Table of band gap and effective electron mass for crystals that contain tin

For 9 crystals that contain tin, the band gap and effective electron mass given here come from RPBE calculations run in VASP. The crystal structures were relaxed beforehand with PBE. Unlike the other columns, the mean atomic mass follows directly from the formula.

```
crystal               mean atomic mass (u)  band gap (eV)  electron mass (mₑ)
Ba2ZrSnO6 (Fm-3m)                       58          3.745                 0.5
Si3SnO8 (C2)                            28          3.585                 0.8
Hf2SiSnO8 (Pmm2)                        53          3.447                 0.9
Ca2ZrSnO6 (Amm2)                        39          2.976                 0.5
ZrHf2Si4SnO16 (Immm)                    39          2.171                 0.7
SiGe4SnN8 (I-4)                         39          1.461                 0.2
Cd4SiGeSn2O12 (R-3)                     49          0.955                 0.2
Ge2SnN4 (I-42d)                         46          0.851                 0.1
Ba2SrSn3O9 (Cmmm)                       57          0.691                 0.2
```

Ba2ZrSnO6 has the largest band gap in the table (3.745 eV), and Ba2SrSn3O9 has the smallest band gap (0.691 eV). The band gap tends to follow the effective electron mass: a larger effective electron mass usually comes with a larger band gap. Hf2SiSnO8 and Ba2ZrSnO6 go against this tendency: Hf2SiSnO8 has the larger effective electron mass (0.9 mₑ against 0.5 mₑ), yet its band gap is smaller (3.447 eV against 3.745 eV).